### Computed density, volume per atom and formation energy of crystals that contain strontium

We ran PBEsol calculations in VASP on 11 crystals that contain strontium, and the table shows the resulting density, volume per atom and formation energy. While the other values are calculated, the mean atomic mass is read off from the composition given by the formula.

| crystal | structure | density (g/cm³) | mean atomic mass (u) | volume per atom (Å³) | formation energy (eV/atom) |
|---|---|---|---|---|---|
| BaSrCr2O6 | Fm-3m | 6.229 | 42 | 11.33 | -2.4318 |
| SrCaHfTiO6 | F-43m | 5.956 | 45 | 12.55 | -3.3246 |
| Sr3Ru2O7 | I4/mmm | 6.199 | 48 | 12.88 | -2.0827 |
| Sr2RuO4 | I4/mmm | 6.048 | 49 | 13.35 | -2.2258 |
| Sr3Sn2O7 | Cmcm | 5.972 | 51 | 14.19 | -2.4422 |
| Na4SrCaV8O24 | P422 | 3.090 | 27 | 14.30 | -2.5169 |
| Sr2SnPbO6 | Pmm2 | 6.879 | 60 | 14.41 | -1.9946 |
| SrLi4CS | P-6m2 | 2.188 | 23 | 17.28 | -0.1534 |
| SrHfZn3CdSb4 | Pm | 7.353 | 106 | 23.98 | -0.2098 |
| SrLa3Bi2 | Immm | 7.573 | 154 | 33.71 | -0.6763 |
| Sr3Ga | Fm-3m | 3.834 | 83 | 36.02 | -0.0098 |

Crystals with a higher formation energy mostly have a larger volume per atom as well, although the trend is not strict. One exception to this is Sr3Ru2O7, which has a higher formation energy than Na4SrCaV8O24 (-2.0827 eV/atom against -2.5169 eV/atom), yet its volume per atom of 12.88 Å³ is smaller than the 14.30 Å³ of Na4SrCaV8O24. The 7 crystals that contain oxygen have a mean formation energy of -2.4312 eV/atom, while the others average -0.2623 eV/atom.